Given below are volume per atom, formation energy and density of 8 crystals of space group P-6m2 that contain nitrogen, as calculated with PBE+D3(BJ) using Quantum ESPRESSO 7.5.

```
crystal  volume per atom (Å³)  formation energy (eV/atom)  density (g/cm³)
AlGaAsN                 19.81                      0.4601              3.9
B4PN3                   10.71                     -0.2603              2.3
B4SbN3                  12.77                      1.1928              3.4
AlPN2                   12.21                      0.0081              2.9
AlAsPN                  16.26                      0.6308              3.8
InBAsN                  18.16                      0.4983              4.9
InB3N4                  11.92                      0.8025              3.5
B4AsN3                  11.45                      0.2465              2.9
```

The largest volume per atom is found for AlGaAsN (19.81 Å³), the smallest for B4PN3 (10.71 Å³). Where the density is higher, the volume per atom is usually larger as well.

The trend is not followed by InBAsN and AlGaAsN. The density of InBAsN is higher (4.9 g/cm³, against 3.9 g/cm³ for AlGaAsN), while the volume per atom of InBAsN, at 18.16 Å³, is smaller than the 19.81 Å³ of AlGaAsN. The density follows from the mean atomic mass over the volume per atom, multiplied by 1.6605 to obtain g/cm³ when u and Å³ are used. For the series B4PN3 10.71 Å³, B4AsN3 11.45 Å³, B4SbN3 12.77 Å³, one element is replaced by the next heavier member of its group each time. The volume per atom rises at every step. Averaged over the 4 crystals that contain arsenic, the volume per atom is 16.42 Å³. Over the remaining crystals it is 11.90 Å³.